Below are the volume per atom, formation energy and density of states near the Fermi level of 11 crystals that contain zirconium. None of these numbers are measured. They come from PBE calculations done in CP2K.

| crystal | structure | volume per atom (Å³) | formation energy (eV/atom) | DOS within 0.2 eV of the Fermi level (states/eV per atom) |
|---|---|---|---|---|
| ZrSiGe2 | P-4m2 | 25.64 | 0.3279 | 0.56 |
| ZrHf | Cmmm | 22.73 | 0.0754 | 1.60 |
| Zr4Hf3Pb | Pmm2 | 23.45 | -0.0172 | 0.97 |
| Zr4Hf3Ge | Pmm2 | 22.13 | -0.1012 | 0.99 |
| ZrHfSiGe | Pmmm | 18.71 | -0.5310 | 0.41 |
| ZrPbBiN | P3m1 | 25.59 | -0.5383 | 0.41 |
| ZrTiSi2 | P2/m | 16.42 | -0.5423 | 0.53 |
| ZrPd | CsCl type | 18.86 | -0.6090 | 1.17 |
| Zr4C3N | R-3m | 12.80 | -1.1963 | 0.16 |
| Zr3CN2 | P-3m1 | 12.59 | -1.5678 | 0.31 |
| Zr3Hf2N5 | R-3m | 11.98 | -1.8027 | 0.33 |

The formation energy and the volume per atom broadly move together here. A higher formation energy usually means a larger volume per atom, though not in every case. ZrHf and ZrPbBiN are a case where the trend breaks. Although ZrHf has the higher formation energy, at 0.0754 eV/atom versus -0.5383 eV/atom, its volume per atom is smaller, at 22.73 Å³ versus 25.59 Å³. ZrSiGe2 has the highest formation energy, at 0.3279 eV/atom, while Zr3Hf2N5 has the lowest, at -1.8027 eV/atom. The formation energy is almost identical for ZrPbBiN (-0.5383 eV/atom) and ZrTiSi2 (-0.5423 eV/atom), while the volume per atom is quite different: 25.59 Å³ against 16.42 Å³. Splitting the table helps here: the 4 crystals that contain nitrogen average -1.2763 eV/atom in formation energy, the others -0.1996 eV/atom.